Crystals that contain nitrogen compared by band gap and effective electron mass

The values of band gap and effective electron mass in this table are calculated, not measured. They come from WC runs in GPAW 26.7.0 for 11 crystals that contain nitrogen. The geometries used here come from an earlier relaxation with PBEsol. The mean atomic mass needs no calculation. The formula fixes it.

```
crystal          mean atomic mass (u)  band gap (eV)  electron mass (mₑ)
MgBe2N2 (P-3m1)                    14            4.1               0.494
ZnBe2N2 (P-3m1)                    22            3.2               0.325
GaInP2N4O2 (P1)                    33            3.1               0.514
Si4GeSnN8 (Pm)                     30            2.8               0.455
SiGe5N8 (I-4)                      36            2.3               0.257
ScGaN2 (P3m1)                      36            2.2               0.213
Be2CdN2 (P-3m1)                    32            1.3               0.218
Sc2GaIn3N6 (Cm)                    49            1.1               0.177
SiGeSn4N8 (Pm)                     49            0.8               0.173
ScZnAlSnN4 (Pm)                    39            0.8               0.177
ScInN2 (P-3m1)                     47            0.7               0.390
```

The effective electron mass ranges from 0.173 mₑ for SiGeSn4N8 to 0.514 mₑ for GaInP2N4O2. Where the mean atomic mass is higher, the effective electron mass is mostly smaller. GaInP2N4O2 has a higher mean atomic mass than ZnBe2N2, at 33 u against 22 u. Yet its effective electron mass is larger, at 0.514 mₑ against 0.325 mₑ. As a rule, WC underestimates band gaps compared with measurement.